Table: band gap, elastic constant C12 and lattice parameter a of crystals with the half-Heusler structure

Each row of the table is one of 6 crystals with the half-Heusler structure. The columns hold band gap, elastic constant C12 and lattice parameter a, and these were computed in VASP 6.6.1 with AM05.

| crystal | band gap (eV) | C12 (GPa) | a (Å) |
|---|---|---|---|
| ThPdSn | 0.35 | 69.2 | 6.71 |
| HfPdGe | 0.61 | 124.4 | 6.05 |
| ThPtSn | 0.71 | 79.3 | 6.73 |
| TiPdGe | 0.71 | 126.8 | 5.88 |
| ZrPdGe | 0.69 | 115.9 | 6.09 |
| ThNiSn | 0.19 | 46.0 | 6.49 |

- For the elastic constant C12, the two ends of the range are TiPdGe and ThNiSn. TiPdGe sits at the top with 126.8 GPa, and ThNiSn sits at the bottom with 46.0 GPa.
- Most crystals with a larger lattice parameter a have a lower elastic constant C12. This is a tendency, not a strict rule.
- Not every pair fits. Compare ThPtSn (lattice parameter a 6.73 Å, elastic constant C12 79.3 GPa) with ThNiSn (lattice parameter a 6.49 Å, elastic constant C12 46.0 GPa). The lattice parameter a is larger for ThPtSn, and yet the elastic constant C12 is higher.
- Averaged over the 3 crystals that contain germanium, the elastic constant C12 is 122.4 GPa. Averaged over all other crystals, it is 64.8 GPa.
- The series TiPdGe 126.8 GPa, ZrPdGe 115.9 GPa, HfPdGe 124.4 GPa follows one element down its group. The elastic constant C12 does not rise or fall throughout.